## Work function and maximum atomic spin moment computed for films with (001) faces

The table below lists the work function and maximum atomic spin moment of 8 films with (001) faces, all calculated with PBEsol in the unnamed code.

| crystal | crystal structure | film | work function (eV) | max. spin moment of an atom (μB) |
|---|---|---|---|---|
| AlInCo4Cu2(001) | – | 8 Å, In at the surface | 4.39 | 1.48 |
| FeCo2(001) | Cmcm | 6.1 Å | 5.13 | 2.67 |
| Co(001) | fcc | 13.9 Å | 4.78 | 1.84 |
| FeMoSi2(001) | P2_1 | 14.0 Å | 3.93 | 1.34 |
| TiCr2S4(001) | C2/m | 5.3 Å | 4.87 | 1.35 |
| CrFe2MoSi4(001) | – | 9 Å, Cr at the surface | 4.18 | 2.55 |
| NbVSe4(001) | P2_1/c | 11.5 Å | 5.02 | 0.89 |
| Ti2CrN3(001) | Immm | 13.1 Å | 3.45 | 1.82 |

There is no clear pattern linking the maximum atomic spin moment to the work function in these data. FeMoSi2(001) and TiCr2S4(001) have nearly the same maximum atomic spin moment (1.34 μB and 1.35 μB), but their work function differs clearly: 3.93 eV against 4.87 eV. FeCo2(001) has the largest work function in the table, at 5.13 eV. The smallest work function belongs to Ti2CrN3(001), at 3.45 eV.